Computed elastic constant C44 and mean nearest-neighbour distance of crystals that contain silver

We run LDA calculations in SIESTA on 13 crystals that contain silver and collect their elastic constant C44 and mean nearest-neighbour distance in the table below. We work out the mean atomic mass from the formula, so it isn't a result of the calculations.

```
crystal            structure  C44 (GPa)  mean nearest-neighbour distance (Å)  mean atomic mass (u)
AlCd2AgS4              I-42m         27                                2.349                  61.0
YAgO2                   R-3m         10                                2.082                  57.2
SrAgO2                P4/mmm         35                                2.216                  56.9
MgAgF3      cubic perovskite         40                                2.077                  37.8
AlAgHg2Te4             I-42m         22                                2.683                 130.8
RbAgF3      cubic perovskite         16                                2.312                  50.1
NiAg2Sn              Heusler         54                                2.746                  98.3
Li2AgGe              Heusler         63                                2.625                  48.6
BaAg2S2                P-3m1         13                                2.687                  83.4
CuAgI2                  P3m1          5                                2.618                 106.3
InAgSe2                I-42d         20                                2.597                  95.2
InAgSe2                 R-3m         29                                2.776                  95.2
LiAgCl2                 R-3m         19                                2.570                  46.4
```

Knowing the mean atomic mass of a crystal here tells us little about its elastic constant C44. Of all these crystals, CuAgI2 shows the lowest elastic constant C44 at 5 GPa, while Li2AgGe reaches 63 GPa, the highest elastic constant C44 here.